**Crystals of space group I-42m: minimum optical phonon frequency, birefringence and maximum zone-centre phonon frequency without LO shift**

Here you will find 11 crystals of space group I-42m, each with its minimum optical phonon frequency, birefringence and maximum zone-centre phonon frequency without LO shift as calculated in VASP at the PBE level.

| crystal | min. optical phonon at Γ (cm⁻¹) | birefringence, extraordinary less ordinary index | max. phonon at Γ, no LO shift (cm⁻¹) |
|---|---|---|---|
| Na3NbO8 | -49 | 0.0320 | 879.63 |
| BaSrZr2O6 | -52 | 0.0243 | 763.87 |
| BaSrHf2O6 | 17 | 0.0188 | 776.95 |
| KLi2PS4 | 83 | 0.0077 | 519.01 |
| KNa2PS4 | 68 | 0.0003 | 515.19 |
| Cs3NbO8 | 33 | -0.0125 | 880.07 |
| Rb3NbO8 | 32 | -0.0134 | 881.86 |
| Mg2ZnCdS4 | 76 | -0.0359 | 333.38 |
| Hf3TiO8 | 52 | -0.1469 | 727.08 |
| Zr2HfTiO8 | 99 | -0.1660 | 723.56 |
| Zr3TiO8 | 95 | -0.1665 | 719.19 |

Of all the crystals listed, Zr2HfTiO8 comes out with the highest minimum optical phonon frequency (99 cm⁻¹), while BaSrZr2O6 has the lowest (-52 cm⁻¹). The minimum optical phonon frequency mostly falls as the birefringence rises. KLi2PS4 does not fit this tendency. Its birefringence is higher than that of Rb3NbO8 (0.0077 against -0.0134), yet its minimum optical phonon frequency is higher (83 cm⁻¹ against 32 cm⁻¹). Splitting the table helps here: 3 crystals contain titanium, with a mean minimum optical phonon frequency of 82 cm⁻¹, against 26 cm⁻¹ for the others. Imaginary phonon frequencies are shown in the table as negative numbers. Such a frequency means this form of the structure is not stable.